For 13 crystals that contain thorium, the elastic constant C12 and transverse speed of sound were calculated with PBEsol in the unnamed code, and the results are collected below.

```
crystal              C12 (GPa)  transverse speed of sound (km/s)
ThAl8Pd4 (I4/mmm)         82.0                              3.30
ThLaRu6B4 (P6/mmm)       178.2                              3.14
ThCu2Si2 (P4/nmm)         79.6                              2.86
ThSO (P4/nmm)             94.7                              2.80
ThGeO4 (I4_1/amd)         61.5                              2.76
ThSeO (P4/nmm)            89.7                              2.62
ThTeO (P4/nmm)            81.1                              2.51
ThRh2 (cubic Laves)      160.8                              2.05
ThSn3 (Cu3Au type)        62.6                              1.97
ThCo2H2 (P6/mmm)         170.6                              1.90
ThBi2 (P4/nmm)            72.9                              1.60
Th2Pd (I4/mcm)            91.9                              1.39
ThOs2 (cubic Laves)      210.6                              1.34
```

Sorting the crystals by transverse speed of sound leaves their elastic constant C12 without any recognisable pattern. The elastic constant C12 ranges from 61.5 GPa for ThGeO4 up to 210.6 GPa for ThOs2. The elastic constant C12 falls step by step along ThSO 94.7 GPa, ThSeO 89.7 GPa, ThTeO 81.1 GPa, where one element is replaced by the next one down its group.